Computed maximum shift of a host atom, defect formation energy and outward shift of the neighbours of barium vacancies

For 9 barium vacancies, the table gives the maximum shift of a host atom, defect formation energy and outward shift of the neighbours calculated with PET-OMat-S in UPET.

| crystal | crystal structure | defect | max. shift of a host atom (Å) | defect formation energy (eV) | mean outward shift of neighbours (Å) |
|---|---|---|---|---|---|
| K2BaSi4 | Ima2 | Ba vacancy (16-fold site), cell of 27 atoms | 0.734 | 2.096 | -0.022 |
| BaRh2 | cubic Laves | Ba vacancy, cell of 23 atoms | 0.304 | 2.438 | -0.054 |
| BaCd2Sb2 | P-3m1 | Ba vacancy, cell of 29 atoms | 0.072 | 3.541 | -0.036 |
| Ba3MgTaNbO9 | P3m1 | Ba vacancy (site 2 of 3), cell of 29 atoms | 0.085 | 8.188 | 0.029 |
| BaFe2As2 | I4/mmm | Ba vacancy, cell of 24 atoms | 0.143 | 2.340 | -0.021 |
| Ba2CuSeO2 | P4/mmm | Ba vacancy, cell of 23 atoms | 0.245 | 5.813 | 0.140 |
| BaTaO3 | cubic perovskite | Ba vacancy, cell of 34 atoms | 0.056 | 1.085 | 0.042 |
| BaTiAg2S4 | I222 | Ba vacancy, cell of 31 atoms | 0.327 | 5.783 | 0.093 |
| Ba3Sr3GaBiO2 | P-4m2 | Ba vacancy (14-fold site), cell of 29 atoms | 0.528 | 0.420 | 0.049 |

For this set of crystals, maximum shift of a host atom and defect formation energy vary without any clear connection. With 8.188 eV, the Ba vacancy in Ba3MgTaNbO9 has the highest defect formation energy listed, while the Ba vacancy in Ba3Sr3GaBiO2 has the lowest at 0.420 eV. Defect energies refer to neutral defects and to atoms exchanged with the pure elements.